## Elastic constant C44 and Debye temperature in crystals that contain arsenic, calculated values

This entry gives elastic constant C44 and Debye temperature for 9 crystals that contain arsenic. The values come from PBEsol+D3(BJ) calculations in SIESTA 5.4.2.

| crystal | structure | C44 (GPa) | elastic Debye temperature (K) |
|---|---|---|---|
| GaAs | wurtzite | 34 | 329.05 |
| InAs | Pa-3 | 26 | 232.98 |
| AlInAs2 | P3m1 | 25 | 289.74 |
| AlHgAsSe | R3m | 22 | 222.33 |
| Ga3As2P | P3m1 | 40 | 360.20 |
| In2AsP | P-4m2 | 39 | 262.90 |
| Ga2AsP | P-4m2 | 59 | 374.13 |
| GaAs | Pa-3 | 47 | 335.66 |
| ZnAlAsSe | R3m | 28 | 313.47 |

A higher elastic constant C44 mostly goes with a higher Debye temperature in this table. Compare In2AsP with ZnAlAsSe. In2AsP has the higher elastic constant C44 (39 GPa against 28 GPa), but its Debye temperature is lower (262.90 K against 313.47 K). For Debye temperature, the top value is 374.13 K, for Ga2AsP. The bottom value is 222.33 K, for AlHgAsSe. The 4 crystals that contain gallium have a mean Debye temperature of 349.76 K. The others have a mean Debye temperature of 264.28 K.